# Crystals of four elements: computed density of states near the Fermi level, product of resistivity and mean free path and Drude plasma energy

For 9 crystals of four elements, the density of states near the Fermi level, product of resistivity and mean free path and Drude plasma energy were calculated with r2SCAN using the unnamed plane-wave code. The values are given below.

| crystal | structure | DOS within 0.2 eV of the Fermi level (states/eV per atom) | resistivity × mean free path (×10⁻¹⁶ Ω m²) | Drude plasma energy (eV) |
|---|---|---|---|---|
| TaVMoC2 | R3m | 0.61 | 7.9 | 5.6 |
| AlCuIrRu | P4mm | 0.80 | 10.0 | 4.3 |
| TiNbCN | Pmm2 | 0.65 | 11.5 | 3.8 |
| Ti2V2SiGe | P4mm | 0.54 | 13.6 | 3.8 |
| TiAlNiCu | F-43m | 0.48 | 16.1 | 3.3 |
| Zr2Ta2CN | P3m1 | 0.55 | 18.1 | 2.9 |
| Al3NiCuIr | P4mm | 0.21 | 18.2 | 4.5 |
| Sr2NiCuSb2 | P-6m2 | 0.54 | 27.9 | 3.2 |
| TiW2CN2 | Cm | 0.08 | 81.8 | 1.6 |

Of all entries, TaVMoC2 has the highest Drude plasma energy, at 5.6 eV, while TiW2CN2 has the lowest Drude plasma energy, at 1.6 eV. A higher Drude plasma energy mostly goes together with a smaller product of resistivity and mean free path in this table. Exceptions exist, such as Al3NiCuIr compared with TiNbCN. The Drude plasma energy of Al3NiCuIr (4.5 eV) is higher than that of TiNbCN (3.8 eV), but its product of resistivity and mean free path (18.2 ×10⁻¹⁶ Ω m²) is larger than 11.5 ×10⁻¹⁶ Ω m². The mean Drude plasma energy is 2.8 eV for the 3 crystals that contain nitrogen and 4.1 eV for all others in the table.